## Table of mean nearest-neighbour distance and work function for a set of films with (100) faces

Calculations with PBEsol in VASP have now been completed for 10 films with (100) faces, and the table presents the resulting mean nearest-neighbour distance and work function.

```
crystal         crystal structure                    film  mean nearest-neighbour distance (Å)  work function (eV)
MgPb(100)                    Pmma                  10.7 Å                               3.1430                3.79
SrLaAl8(100)                    –  9 Å, La at the surface                               2.7914                3.98
LaCu2Sn2(100)              P4/nmm                   8.9 Å                               2.6852                4.09
TiSi(100)                    Cmmm                  14.5 Å                               2.6095                3.88
WMo2(100)                    Fmmm                   7.8 Å                               2.5991                4.19
FeBiI(100)                 Pmn2_1                   5.6 Å                               2.5160                4.26
HfSiSe(100)                P4/nmm                   3.6 Å                               2.5101                4.54
Nb2MnCrP2(100)             Pmn2_1                   3.5 Å                               2.3449                4.24
CoW2B2(100)                  Immm                   4.7 Å                               2.0469                4.67
TiVO4(100)                   Cmmm                  12.9 Å                               1.8345                5.72
```

The work function ranges from 3.79 eV for MgPb(100) to 5.72 eV for TiVO4(100). In general, the larger the work function, the smaller the mean nearest-neighbour distance, with some exceptions. This does not hold for SrLaAl8(100) and TiSi(100). The work function is 3.98 eV for SrLaAl8(100) and 3.88 eV for TiSi(100), while the mean nearest-neighbour distance is 2.7914 Å and 2.6095 Å, so the mean nearest-neighbour distance of SrLaAl8(100) is larger.